## Results for point defects in crystals that contain gallium: defect formation energy, outward shift of the neighbours and maximum shift of a host atom

Below are 12 point defects in crystals that contain gallium with their defect formation energy, outward shift of the neighbours and maximum shift of a host atom. All values come from PBE calculations run in VASP.

```
crystal,crystal structure,defect,defect formation energy (eV),mean outward shift of neighbours (Å),max. shift of a host atom (Å)
AlGa3O6,R3,"Al-on-Ga antisite (site 1 of 3), cell of 40 atoms",-2.9,-0.06,0.07
GaAlP2,P-4m2,"Al-on-Ga antisite (site 1 of 2), cell of 24 atoms",-0.4,0.00,0.00
Ga4Sb3As,P3m1,"As-on-Sb antisite (site 1 of 3), cell of 32 atoms",-0.3,-0.12,0.16
AlGaSbAs,R3m,"Ga-on-Al antisite, cell of 28 atoms",0.2,0.01,0.02
Al2Ga3P3N2,R3m,"Ga-on-Al antisite (next to 1 N), cell of 30 atoms",0.8,0.03,0.03
Al2GaIn2P5,Cm,"In-on-Al antisite (site 1 of 2), cell of 30 atoms",0.8,0.15,0.15
GaIn4Sb5,I-4,"In-on-Sb antisite (next to 4 In), cell of 30 atoms",1.4,-0.02,0.13
Ga2In2SbAs3,Pm,"Ga-on-As antisite (site 3 of 3), cell of 32 atoms",1.5,-0.05,0.08
AlGa3B2P6,Pm,"P-on-Ga antisite (site 3 of 3), cell of 24 atoms",2.0,0.01,0.32
Ga5InP6,Cm,"P vacancy (site 3 of 6), cell of 23 atoms",2.9,-0.12,0.49
ZnGaTlO4,R3m,"Tl-on-Ga antisite, cell of 28 atoms",3.6,0.19,0.20
AlGaInP3,Cm,"Al vacancy, cell of 35 atoms",4.9,-0.09,0.22
```

The maximum shift of a host atom mostly follows the defect formation energy. A crystal whose defect formation energy is higher usually also has a larger maximum shift of a host atom. Compare the Ga-on-As antisite in Ga2In2SbAs3 and the As-on-Sb antisite in Ga4Sb3As: the defect formation energy of the Ga-on-As antisite in Ga2In2SbAs3 is higher (1.5 eV against -0.3 eV), while its maximum shift of a host atom of 0.08 Å is smaller than the 0.16 Å of the As-on-Sb antisite in Ga4Sb3As.

All defects are treated as neutral. Defect energies refer to exchange of atoms with the pure elements.